Listed below are the electron affinity, ionisation energy and minimum direct gap of 11 films that contain sulfur. All values were obtained from r2SCAN calculations in the unnamed plane-wave code.

| crystal | crystal structure | film | electron affinity (eV) | ionisation energy (eV) | minimum direct gap (eV) |
|---|---|---|---|---|---|
| CuAsS(100) | Pnma | 5.6 Å | 4.13 | 4.6 | 0.50 |
| In2CS(11-20) | R3m | 11.5 Å | 4.33 | 4.9 | 0.57 |
| AgSbS(100) | Pnma | 18.5 Å | 4.38 | 4.8 | 0.72 |
| ZnAlPS(11-20) | R3m | 5.7 Å | 4.36 | 5.9 | 1.49 |
| Zn3Hg2S5(11-20) | R3m | 7.8 Å | 4.25 | 6.1 | 1.82 |
| Mg6Se5S(010) | C2/m | 11.5 Å | 3.39 | 5.2 | 1.83 |
| Zn3Hg2SeS4(11-20) | R3m | 5.9 Å | 4.09 | 6.2 | 2.06 |
| Al2CS(11-20) | R3m | 3.5 Å | 2.70 | 5.0 | 2.29 |
| Zr2Ge4SO11(10-11) | – | 12 Å, S at the surface | 3.77 | 6.7 | 2.98 |
| Mg2CdSeS2(100) | Cmc2_1 | 12.3 Å | 3.31 | 6.4 | 3.13 |
| Al2S3(10-10) | R-3c | 5.2 Å | 3.57 | 7.0 | 3.53 |

- Crystals with a higher ionisation energy tend to have a larger minimum direct gap, although not without exception.
- Compared with Al2CS(11-20), Zn3Hg2S5(11-20) has a higher ionisation energy (6.1 eV against 5.0 eV) and nevertheless a smaller minimum direct gap (1.82 eV against 2.29 eV).
- The minimum direct gap ranges from 0.50 eV for CuAsS(100) to 3.53 eV for Al2S3(10-10).